## Table of elastic constant C33, density, Young's modulus and mean nearest-neighbour distance for crystals of space group R-3m that contain oxygen

The 9 crystals of space group R-3m that contain oxygen in this table are compared by elastic constant C33, density, Young's modulus and mean nearest-neighbour distance. The calculations used SevenNet-l3i5 and were run in SevenNet.

| crystal | C33 (GPa) | density (g/cm³) | Young's modulus (GPa) | mean nearest-neighbour distance (Å) |
|---|---|---|---|---|
| LiAu3O2 | 73.4 | 10.71 | 27 | 1.94 |
| Al3GaAg4O8 | 417.2 | 6.31 | 137 | 1.99 |
| ScAgO2 | 310.8 | 5.40 | 90 | 2.11 |
| Mg8ZnCdO10 | 291.9 | 4.39 | 211 | 2.14 |
| YAgO2 | 260.0 | 5.56 | 79 | 2.14 |
| LaAgO2 | 203.1 | 5.84 | 66 | 2.16 |
| Zr2NO | 308.9 | 7.15 | 214 | 2.28 |
| KBiO2 | 91.0 | 6.46 | 82 | 2.55 |
| RbBiO2 | 97.6 | 7.03 | 80 | 2.59 |

The Young's modulus is highest for Zr2NO (214 GPa) and lowest for LiAu3O2 (27 GPa). There is a general tendency for the elastic constant C33 to be higher where the Young's modulus is higher. Compare Mg8ZnCdO10 (Young's modulus 211 GPa, elastic constant C33 291.9 GPa) with ScAgO2 (Young's modulus 90 GPa, elastic constant C33 310.8 GPa). The Young's modulus is higher for Mg8ZnCdO10, but the elastic constant C33 is lower, contrary to the tendency. Another exception is Zr2NO. Its Young's modulus of 214 GPa is higher than the 137 GPa of Al3GaAg4O8, yet its elastic constant C33, 308.9 GPa, is lower than that of Al3GaAg4O8 (417.2 GPa). In the series ScAgO2 90 GPa, YAgO2 79 GPa, LaAgO2 66 GPa, one element is replaced at each step by the next element down its group, and the Young's modulus decreases every time.